# Calculated median optical transition energy and refractive index at 193 nm of crystals of three elements

Below are 9 crystals of three elements with their median optical transition energy and refractive index at 193 nm. The values come from calculations with TASK, run in VASP. The crystal structures used here were relaxed beforehand with r2SCAN.

| crystal | median optical transition energy (eV) | refractive index at 193 nm |
|---|---|---|
| LaAlO3 (R-3c) | 10.832 | 2.547 |
| LaSeO (Cmce) | 6.932 | 2.454 |
| Ta2ZnO6 (P4_2/mnm) | 8.576 | 2.260 |
| BaSnO3 (cubic perovskite) | 10.768 | 2.191 |
| Si3Sn3N8 (Pm) | 9.612 | 2.183 |
| Mn3TeO6 (R-3) | 10.345 | 2.053 |
| Mn3MoO6 (R-3) | 1.486 | 1.762 |
| Mn3WO6 (R-3) | 6.301 | 1.653 |
| W3MoO12 (I4mm) | 5.469 | 1.277 |

Most pairs of crystals follow one pattern. The one with the higher median optical transition energy also has the higher refractive index at 193 nm. Not every pair fits. For Mn3TeO6 the median optical transition energy is 10.345 eV, for LaSeO it is 6.932 eV, so Mn3TeO6 has the higher median optical transition energy. Its refractive index at 193 nm, 2.053, is still lower than that of LaSeO, 2.454.